## Mean nearest-neighbour distance, ionisation energy and band gap for films that contain selenium

This table holds mean nearest-neighbour distance, ionisation energy and band gap of 12 films that contain selenium. None of it is measured. I calculated everything with PBEsol in GPAW.

| crystal | crystal structure | film | mean nearest-neighbour distance (Å) | ionisation energy (eV) | band gap (eV) |
|---|---|---|---|---|---|
| SnSe(110) | rock salt | 4.2 Å | 2.74 | 4.81 | 1.1 |
| Na2Li2TeSe(11-20) | R3m | 9.4 Å | 2.70 | 4.47 | 2.3 |
| Tl3AsSe3(11-20) | R3m | 9.8 Å | 2.66 | 4.66 | 1.0 |
| GePbSeS(100) | Pmn2_1 | 4.1 Å | 2.64 | 4.76 | 1.1 |
| NaLiY2Se4(010) | C2/m | 4.1 Å | 2.64 | 5.54 | 2.7 |
| Sn2SeS3(110) | Imm2 | 10.5 Å | 2.55 | 5.87 | 0.7 |
| Cd2SeS(11-20) | – | 8 Å, Se at the surface | 2.52 | 5.96 | 1.8 |
| BeCd4Te3Se2(010) | Cm | 6.5 Å | 2.51 | 5.48 | 1.7 |
| ZnHgTeSe(11-20) | R3m | 6.5 Å | 2.50 | 5.30 | 1.0 |
| HfTiSe4(110) | I4_1/amd | 6.2 Å | 2.46 | 6.01 | 0.9 |
| Ge4TeSeS2(010) | Cm | 5.9 Å | 2.45 | 4.83 | 0.6 |
| MgZnSe2(10-10) | P6_3mc | 10.6 Å | 2.43 | 6.09 | 1.4 |

Where the ionisation energy is higher, the mean nearest-neighbour distance is mostly smaller. Compare Sn2SeS3(110) and Ge4TeSeS2(010). The ionisation energy of Sn2SeS3(110) is higher (5.87 eV against 4.83 eV), but its mean nearest-neighbour distance, 2.55 Å, is larger than that of Ge4TeSeS2(010), 2.45 Å. The ionisation energy is highest for MgZnSe2(10-10), with 6.09 eV, and lowest for Na2Li2TeSe(11-20), with 4.47 eV.